The table lists the maximum gap near the Fermi level and substitution energy of 6 magnesium-doped crystals that contain oxygen, calculated with r2SCAN in GPAW 26.7.0.

| crystal | crystal structure | defect | max. gap near the Fermi level (eV) | substitution energy (eV) |
|---|---|---|---|---|
| ZnCd3O4 | P-43m | Mg-doped, cell of 32 atoms | 0.31 | -2.5 |
| Zn2Co3O8 | P6_3mc | Mg-doped, cell of 26 atoms | 0.46 | -2.4 |
| Cu2O | Pn-3m | Mg-doped, cell of 24 atoms | 0.73 | -1.3 |
| NaHO | P2_1/m | Mg-doped, cell of 24 atoms | 2.46 | -0.4 |
| NaNO3 | R-3c | Mg-doped, cell of 40 atoms | 3.52 | 0.1 |
| CaH2CClO3 | C2/m | Mg-doped, cell of 32 atoms | 3.83 | 2.1 |

Ranked by maximum gap near the Fermi level, the crystals fall in the same sequence as ranked by substitution energy. At the extremes of maximum gap near the Fermi level lie Mg-doped CaH2CClO3, with 3.83 eV, and Mg-doped ZnCd3O4, with 0.31 eV. Each defect is neutral. The reference for exchanged atoms is the corresponding pure element.